Below are the formation energy and net spin moment per atom of 11 crystals of space group I-43m. They were calculated with PBE+U. The program was VASP. The mean atomic mass is not a result of the calculations. It follows from the formula of each crystal.

```
crystal	mean atomic mass (u)	formation energy (eV/atom)	net moment per atom (μB)
Eu3In4Ir4	153.1	-0.34	1.9
Gd3Ir4As4	140.0	-0.56	2.0
Gd4ScRu24	106.9	0.05	1.0
Li6Eu6As17	76.8	-0.50	1.4
Gd6Co6AsP16	64.4	-0.79	1.5
Ni3Bi4O6F6	64.3	-2.00	0.1
Mn3Bi4O6F6	63.7	-2.26	0.3
Sr4V6WO16	40.6	-2.63	0.4
Mn3As4O6F6	35.5	-2.22	0.3
Mn3Cr4O6F6	30.7	-2.22	1.4
Li16EuAl12	20.2	-0.12	0.2
```

- Gd3Ir4As4 has the largest net spin moment per atom in the table, at 2.0 μB. Ni3Bi4O6F6 has the smallest, at 0.1 μB.
- Crystals with a larger net spin moment per atom mostly have a higher mean atomic mass as well.
- Mn3Cr4O6F6 and Ni3Bi4O6F6 form an exception. Mn3Cr4O6F6 has the larger net spin moment per atom of the two, with 1.4 μB against 0.1 μB. Its mean atomic mass, however, is lower, with 30.7 u against 64.3 u.
- The tendency also fails for Gd6Co6AsP16 and Gd4ScRu24. Here Gd6Co6AsP16 has a larger net spin moment per atom (1.5 μB versus 1.0 μB). Its mean atomic mass, however, is lower (64.4 u versus 106.9 u).
- Of the crystals in the table, 5 contain oxygen. For these, the net spin moment per atom averages 0.5 μB. For the rest, it averages 1.3 μB.